For 6 point defects in crystals that contain tantalum, the maximum gap near the Fermi level, maximum atomic spin moment and change in volume per atom were calculated in the unnamed plane-wave code at the r2SCAN+D3(BJ)-ATM level and are listed in the table.

```
crystal   crystal structure                      defect  max. gap near the Fermi level (eV)  max. spin moment of an atom (μB)  change in volume (%)
Ta2O5                  Pmmn                        5% C                                 0.8                              0.03                 1.349
CaTa4O11             P6_322  Zr-doped, cell of 32 atoms                                 3.2                              0.41                 2.196
LiTaO3                  R3c   P-doped, cell of 40 atoms                                 1.2                              0.42                 4.122
TaVO5                P2_1/m                        5% N                                 0.7                              0.51                 0.236
YTaO4                  C2/c                    12.5% Mo                                 2.5                              0.55                -0.054
LaTaO4               Cmc2_1  Sn-doped, cell of 24 atoms                                 3.1                              0.66                -0.136
```

The maximum atomic spin moment varies without a clear pattern when the crystals are ordered by maximum gap near the Fermi level. Across the table the maximum gap near the Fermi level ranges from 0.7 eV for TaVO5 with 5% N to 3.2 eV for Zr-doped CaTa4O11.